I computed the density of states near the Fermi level and Fermi velocity for 14 crystals that contain silver with LDA, using FLEUR MaX-R8.1, and collect the results in the following table. I took the crystal structures from earlier relaxations with PBE.

| crystal | structure | DOS within 0.2 eV of the Fermi level (states/eV per atom) | mean Fermi velocity (×10⁵ m/s) |
|---|---|---|---|
| LiAg | P3m1 | 0.344 | 9.47 |
| InAg | C2/m | 0.334 | 11.79 |
| YAg | CsCl type | 0.659 | 5.40 |
| Co2AgSn | F-43m | 1.548 | 2.00 |
| Ag3Sn | Cu3Au type | 0.314 | 11.25 |
| Cd2AgRh | Heusler | 0.480 | 6.94 |
| Ga2Ag | P4/mmm | 0.343 | 10.09 |
| AlAg3 | Cu3Au type | 0.304 | 11.78 |
| LuAg | CsCl type | 0.549 | 6.12 |
| CaAg | Cmcm | 0.589 | 5.34 |
| DyAgS2 | R-3m | 3.629 | 0.19 |
| AlAg | WC type | 0.263 | 9.80 |
| AgPd2Sn | F-43m | 0.421 | 8.70 |
| InCdAg2 | Pmm2 | 0.273 | 11.29 |

The density of states near the Fermi level ranges from 0.263 states/eV per atom for AlAg up to 3.629 states/eV per atom for DyAgS2. The Fermi velocity and the density of states near the Fermi level tend to move in opposite directions: where the Fermi velocity is higher, the density of states near the Fermi level is mostly lower. I note an exception in InAg and AlAg: InAg has the higher Fermi velocity (11.79 ×10⁵ m/s, against 9.80 ×10⁵ m/s for AlAg), while its density of states near the Fermi level of 0.334 states/eV per atom is higher than the 0.263 states/eV per atom of AlAg.